The table below lists the heat capacity at 300 K, entropy at 298 K and Debye temperature of 19 crystals of space group P4/mmm, which we calculate with PBEsol in VASP.

```
crystal  isobaric heat capacity at 300 K (J/(K·mol of atoms))  entropy at 298 K (J/(K·mol of atoms))  elastic Debye temperature (K)
WMo3                                                    23.85                                   29.7                            437
Al2RuOs                                                 22.94                                   26.6                            469
HfTiCN                                                  18.91                                   17.2                            679
InPt5P                                                  24.43                                   38.5                            269
TaRh                                                    24.83                                   37.4                            335
CuRh                                                    25.12                                   33.3                            351
CaMgS2                                                  23.65                                   28.6                            503
ScTiRu2                                                 23.59                                   28.5                            448
NaAgCl2                                                 25.79                                   41.7                            219
CsRbF2                                                  25.68                                   44.3                            193
Al3Cu                                                   23.76                                   28.5                            487
HfTiC2                                                  18.43                                   16.3                            653
Al2NiRh                                                 22.96                                   25.8                            497
TaAl3                                                   23.48                                   28.5                            338
Sc2CuRu                                                 24.22                                   32.7                            387
ZnNiCu2                                                 24.14                                   30.7                            417
NbIr                                                    24.77                                   36.1                            373
BaPbF4                                                  24.78                                   34.7                            249
Y2CuIr                                                  25.03                                   41.6                            267
```

For Debye temperature, the values run between 193 K for CsRbF2 and 679 K for HfTiCN. Most crystals that have a higher entropy at 298 K show a lower Debye temperature. The tendency does not hold for ZnNiCu2 and TaAl3. With 30.7 J/(K·mol of atoms) against 28.5 J/(K·mol of atoms), ZnNiCu2 has the higher entropy at 298 K, yet its Debye temperature (417 K) is higher than that of TaAl3 (338 K). The 3 crystals that contain titanium have a mean Debye temperature of 593 K, the others one of 362 K.